We calculated the substitution energy and distance to the site's neighbours of 12 point defects in crystals that contain titanium with PET-MAD-S 1.6 in UPET and list the results below.

```
crystal    crystal structure                      defect  substitution energy (eV)  mean distance to neighbours (Å)
ZrTiN2                 P-6m2   W-doped, cell of 36 atoms                     2.951                            2.174
Ti4C3                   R-3m  Zn-doped, cell of 28 atoms                     2.121                            2.237
HfTi2N3                P-3m1  Nb-doped, cell of 24 atoms                     1.463                            2.238
TiNb2MoN4              P-6m2  Sb-doped, cell of 32 atoms                     4.931                            2.318
TiSn3S8                 R-3m  Sb-doped, cell of 48 atoms                     0.723                            2.539
TiAs                P6_3/mmc  Ta-doped, cell of 32 atoms                     1.326                            2.611
TiRu               CsCl type   W-doped, cell of 32 atoms                     1.856                            2.652
HfTiSi4                 P2/c  Nb-doped, cell of 24 atoms                    -0.156                            2.724
TiTa4Mo5              P4/mmm   V-doped, cell of 40 atoms                     0.007                            2.729
Ti5Si3              P6_3/mcm  Al-doped, cell of 48 atoms                     1.433                            2.748
Ti3Au                  Pm-3n  In-doped, cell of 32 atoms                     0.972                            2.898
Ti2In5                P4/mbm  Zr-doped, cell of 28 atoms                    -0.404                            3.054
```

Ordered by distance to the site's neighbours, the crystals fall roughly into the reverse order of substitution energy. Al-doped Ti5Si3 is an exception: its distance to the site's neighbours is larger than that of Sb-doped TiSn3S8 (2.748 Å against 2.539 Å), yet its substitution energy is higher (1.433 eV against 0.723 eV). Another counterexample concerns In-doped Ti3Au and Nb-doped HfTiSi4. Although In-doped Ti3Au has the larger distance to the site's neighbours of the two (2.898 Å versus 2.724 Å), its substitution energy is higher (0.972 eV versus -0.156 eV). No crystal in the table exceeds Sb-doped TiNb2MoN4 in substitution energy, at 4.931 eV, and none falls below Zr-doped Ti2In5, at -0.404 eV. Splitting the table into the 3 crystals that contain nitrogen and the rest gives a mean substitution energy of 3.115 eV for the first group and 0.875 eV for the second.